## Overview of the band gaps of crystals that contain magnesium

Using VASP with mBJ, I obtained the band gaps of 9 crystals that contain magnesium, listed in the table below. I took the geometries from a prior relaxation with LDA. I derived the mean atomic mass from the chemical formula, not from the calculations.

| crystal | structure | mean atomic mass (u) | band gap (eV) |
|---|---|---|---|
| Mg4CdCuO6 | P2/m | 31 | 2.6 |
| Mg3Zn5O8 | Pm | 33 | 3.3 |
| MgZn2Se3 | Imm2 | 65 | 3.3 |
| MgZn2O3 | Imm2 | 34 | 3.3 |
| Mg2Zn3O5 | Cm | 32 | 3.4 |
| MgZnO2 | P-4m2 | 30 | 3.9 |
| Mg7ZnO8 | Cmmm | 23 | 5.5 |
| MgSiO3 | Pbcn | 20 | 7.3 |
| MgSiO3 | Pnma | 20 | 7.7 |

Of the crystals in the table, MgSiO3 (Pnma) has the largest band gap (7.7 eV) and Mg4CdCuO6 the smallest (2.6 eV). In general, the band gap is smaller where the mean atomic mass is higher, though not in every case. For Mg3Zn5O8 and Mg4CdCuO6, the trend is reversed: Mg3Zn5O8 has the higher mean atomic mass of the two (33 u and 31 u), but the band gap of Mg3Zn5O8 (3.3 eV) is larger than that of Mg4CdCuO6 (2.6 eV).